## Table of maximum shift of a host atom, outward shift of the neighbours and maximum gap near the Fermi level for zinc vacancies in crystals that contain sulfur

Values of maximum shift of a host atom, outward shift of the neighbours and maximum gap near the Fermi level for 19 zinc vacancies in crystals that contain sulfur follow. They were calculated with PBEsol in VASP 6.6.1.

```
crystal     crystal structure                                                                                defect  max. shift of a host atom (Å)  mean outward shift of neighbours (Å)  max. gap near the Fermi level (eV)
Zn5TeSeS3                Imm2                                            Zn vacancy (site 2 of 5), cell of 29 atoms                           0.55                                 −0.33                                 0.3
Zn2Cd2SeS3               P3m1                                   Zn vacancy (next to 3 S and 1 Se), cell of 31 atoms                           0.32                                 −0.07                                 1.1
Zn6TeSeS4                P3m1                                            Zn vacancy (site 4 of 6), cell of 35 atoms                           0.30                                 −0.26                                 0.5
MgZn3SeS3                 R3m                                   Zn vacancy (next to 3 S and 1 Se), cell of 31 atoms                           0.29                                 −0.07                                 1.9
Zn2TeS                    R3m                                   Zn vacancy (next to 3 S and 1 Te), cell of 27 atoms                           0.28                                  0.02                                 1.0
Zn3CdSeS3                P3m1    Zn vacancy (next to 4 S), +3% biaxial strain in the (0001) plane, cell of 31 atoms                           0.26                                  0.02                                 1.4
ZnCd2HgS4                P3m1                                                          Zn vacancy, cell of 31 atoms                           0.26                                  0.01                                 0.8
Zn3CdS4                  P3m1                                            Zn vacancy (site 2 of 3), cell of 31 atoms                           0.23                                 −0.07                                 1.6
Zn3Cd3SeS5               P3m1                                   Zn vacancy (next to 3 S and 1 Se), cell of 35 atoms                           0.23                                  0.01                                 1.1
Zn5Se2S3                  R3m                                            Zn vacancy (site 4 of 5), cell of 29 atoms                           0.23                                 −0.07                                 1.6
Zn3SeS2                   R3m                                            Zn vacancy (site 1 of 6), cell of 35 atoms                           0.21                                 −0.08                                 1.5
Zn6Te5S                 P-4m2                                            Zn vacancy (site 2 of 3), cell of 23 atoms                           0.20                                 −0.19                                 1.0
MgZn4SeS4                 R3m                                            Zn vacancy (site 1 of 4), cell of 29 atoms                           0.19                                 −0.17                                 1.6
Mg3ZnS4                 Pm-3m                                                          Zn vacancy, cell of 31 atoms                           0.17                                  0.17                                 1.7
ZnS                    P6_3mc  Zn vacancy (site 1 of 2), −1.5% biaxial strain in the (0001) plane, cell of 31 atoms                           0.14                                 −0.10                                 2.2
Zn3BeS4                   R3m                                            Zn vacancy (site 2 of 3), cell of 31 atoms                           0.12                                 −0.11                                 2.6
Zn6SeS5                  P3m1                                            Zn vacancy (site 6 of 6), cell of 35 atoms                           0.11                                 −0.06                                 1.7
MgZnS2                  P-4m2                 Zn vacancy, +1.5% biaxial strain in the (001) plane, cell of 31 atoms                           0.10                                  0.06                                 2.4
Zn4CdS5                   R3m                                            Zn vacancy (site 4 of 4), cell of 29 atoms                           0.10                                 −0.04                                 1.6
```

For the 4 crystals that contain tellurium, the maximum shift of a host atom averages 0.33 Å. The remaining crystals average 0.20 Å. As the maximum gap near the Fermi level rises, the maximum shift of a host atom mostly falls. Compared with the Zn vacancy in Zn6Te5S, the Zn vacancy in MgZn3SeS3 has the larger maximum gap near the Fermi level (1.9 eV against 1.0 eV), yet its maximum shift of a host atom of 0.29 Å is larger than the 0.20 Å of the Zn vacancy in Zn6Te5S.